# Computed density, minimum direct gap and lattice parameter a for crystals of space group Fd-3m

The table lists the calculated density, minimum direct gap and lattice parameter a of 8 crystals of space group Fd-3m. All values were obtained with revPBE in GPAW.

| crystal | density (g/cm³) | minimum direct gap (eV) | a (Å) |
|---|---|---|---|
| CO2 | 2.260 | 3.7 | 6.37 |
| Si3N4 | 3.864 | 3.3 | 7.84 |
| TiO2 | 1.761 | 3.2 | 8.45 |
| GeO2 | 2.621 | 2.1 | 8.09 |
| Ge3N4 | 6.231 | 1.7 | 8.36 |
| SnO2 | 2.811 | 1.4 | 8.93 |
| Zr3N4 | 5.664 | 0.8 | 9.18 |
| Sn3N4 | 7.125 | 0.2 | 9.16 |

With 9.18 Å, Zr3N4 has the largest lattice parameter a of all crystals in the table, whereas the lattice parameter a of CO2 is smallest, at 6.37 Å. Where the lattice parameter a is larger, the minimum direct gap is mostly smaller. This trend is not followed by TiO2 and GeO2. For TiO2, the lattice parameter a is 8.45 Å and the minimum direct gap is 3.2 eV, while for GeO2 they are 8.09 Å and 2.1 eV. Thus the lattice parameter a of TiO2 is larger, but its minimum direct gap is larger. A monotonic increase of the lattice parameter a is found down the group in the series Si3N4 7.84 Å, Ge3N4 8.36 Å, Sn3N4 9.16 Å.